### Density, band gap and volume per atom of crystals of space group Pmm2 that contain phosphorus

For 7 crystals of space group Pmm2 that contain phosphorus I computed density, band gap and volume per atom at the PBE level in VASP 6.6.1. The table gives the values. The mean atomic mass is given by the formula and was not part of the calculations.

```
crystal,density (g/cm³),band gap (eV),volume per atom (Å³),mean atomic mass (u)
Ga3InAs3P,4.9,0.181,24.377,72.47
Al2Ga2AsP3,3.5,1.383,21.517,45.16
GaInSbP,5.0,0.000,28.106,84.32
MgCuPCl,2.8,0.000,22.818,38.57
AlSb3P4,4.7,0.000,22.666,64.52
Al7GaAs4P4,3.2,1.279,22.165,42.64
Be3AsP,3.2,0.296,13.937,26.59
```

On the whole, a larger volume per atom goes with a smaller band gap in this table. An exception is Ga3InAs3P: its volume per atom (24.377 Å³) is larger than that of AlSb3P4 (22.666 Å³), yet its band gap (0.181 eV) is larger than that of AlSb3P4 (0.000 eV). The 4 crystals that contain arsenic have a mean band gap of 0.785 eV. The others have a mean of 0.000 eV.

Whether every crystal listed here can actually be made is not settled by calculations of this kind. Some are known only on paper.